## Crystals that contain gallium: band gap, refractive index and formation energy

This table holds calculated band gap, refractive index and formation energy for 10 crystals that contain gallium. The method was r2SCAN, and the program was the unnamed code.

```
crystal              band gap (eV)  long-wavelength refractive index  formation energy (eV/atom)
YScAlGaN4 (Pm)               2.234                             2.399                     -1.3903
Mg2GaAuS4 (I-42m)            1.853                             2.339                     -1.0727
LiGa2AgSe4 (I-4)             1.781                             2.519                     -0.8019
Al3GaHg2Se4 (Cm)             1.746                             2.494                     -0.6141
YGa2N3 (P3m1)                1.718                             2.546                     -0.7993
Al4GaAs4P (R3m)              1.629                             2.925                     -0.6148
Y2Sc2Ga2InN7 (Imm2)          1.502                             2.939                     -1.1373
AlGa3InBP6 (P1)              1.486                             3.081                     -0.4327
GaIn2Ag3S6 (C2/m)            1.385                             2.579                     -0.5293
AlGaCu2S4 (I-42m)            1.307                             2.566                     -0.8495
```

A higher refractive index usually goes with a smaller band gap in this table. Compare Y2Sc2Ga2InN7 and AlGaCu2S4. Y2Sc2Ga2InN7 has the higher refractive index, 2.939 against 2.566. Its band gap, 1.502 eV, is still larger than the 1.307 eV of AlGaCu2S4.